The table lists the band gaps of 7 crystals that contain sulfur, calculated at the r2SCAN+D3(BJ) level with VASP. Structural relaxation preceded the present calculations and was carried out with rev-vdW-DF2. The mean atomic mass requires no calculation and is obtained from the chemical formula.

```
crystal,structure,band gap (eV),mean atomic mass (u)
TaSeS,R-3m,0.0,97.33
Sb2S3,Pnma,1.4,67.94
Ga3In5S8,Cm,1.3,64.98
Ga2AgSbS5,P3m1,0.0,58.82
VSeS,R-3m,0.0,53.99
GaS,P6_3/mmc,1.9,50.89
P2S3,Pnma,0.9,31.63
```

Within this table, no clear relation between the mean atomic mass and the band gap is apparent.